Computed volume per atom and formation energy for crystals of space group I4/m that contain oxygen

This entry collects 7 crystals of space group I4/m that contain oxygen. For each one I list the volume per atom and formation energy, calculated in CP2K at the PBE level.

\begin{tabular}{lrr}
\hline
crystal & volume per atom (Å³) & formation energy (eV/atom) \\
\hline
Sr2VBiO6 & 14.36 & -2.251 \\
Ca2VBiO6 & 13.54 & -2.136 \\
Sr2ScNbO6 & 13.50 & -3.131 \\
Sr2ZrSnO6 & 14.19 & -2.706 \\
WTeO6 & 13.70 & -1.213 \\
Sr2NbBiO6 & 15.38 & -2.423 \\
Sr2TaBiO6 & 15.26 & -2.549 \\
\hline
\end{tabular}

The volume per atom runs from 13.50 Å³ for Sr2ScNbO6 up to 15.38 Å³ for Sr2NbBiO6. Sorting by the formation energy does not bring the volume per atom into any recognisable order. Going down the group in the series Sr2VBiO6 14.36 Å³, Sr2NbBiO6 15.38 Å³, Sr2TaBiO6 15.26 Å³, the volume per atom neither rises nor falls all the way.

With PBE, volumes tend to come out a little above measured values, which pushes densities a little down.